For 13 crystals that contain bromine, we calculated minimum direct gap, density and effective hole mass with PBEsol in the unnamed plane-wave code. The results are in the table.

```
crystal              minimum direct gap (eV)  density (g/cm³)  hole mass (mₑ)
KBrO3 (R3m)                              3.6             3.31            1.36
Rb2IBrO6 (R3m)                           3.2             4.37            1.32
Cs2Pb2I3Br3 (Cmmm)                       1.3             4.81            0.15
Rb4Br3Cl (Im-3m)                         4.2             3.91            1.06
Cs2Pb2I3Br3 (Pmmm)                       1.1             4.83            0.12
Ag5BrCl4 (I4/mmm)                        2.2             6.08            0.49
CsMgBr3 (P6_3/mmc)                       4.1             4.12            1.27
Cs2Pb2Br3Cl3 (Pmm2)                      1.7             4.47            0.17
CsRbPb2Br6 (Pmn2_1)                      2.8             5.18            1.39
InSb2BrO4 (P4/mmm)                       1.7             6.72            0.70
Cs2Sn2Br3Cl3 (Pmm2)                      0.4             3.92            0.05
K2BrClO6 (R3m)                           4.3             2.87            1.98
Cs2Pb2Br3Cl3 (Pmmm)                      1.5             4.49            0.16
```

- A larger minimum direct gap tends to go with a larger effective hole mass.
- Not all crystals follow this. Rb4Br3Cl has a larger minimum direct gap than CsRbPb2Br6, 4.2 eV against 2.8 eV. Its effective hole mass, 1.06 mₑ, is still smaller than the 1.39 mₑ of CsRbPb2Br6.
- Of the crystals, 7 contain caesium. Their mean minimum direct gap is 1.8 eV, against 3.2 eV for the others.
- The largest minimum direct gap is found for K2BrClO6 (4.3 eV), the smallest minimum direct gap for Cs2Sn2Br3Cl3 (0.4 eV).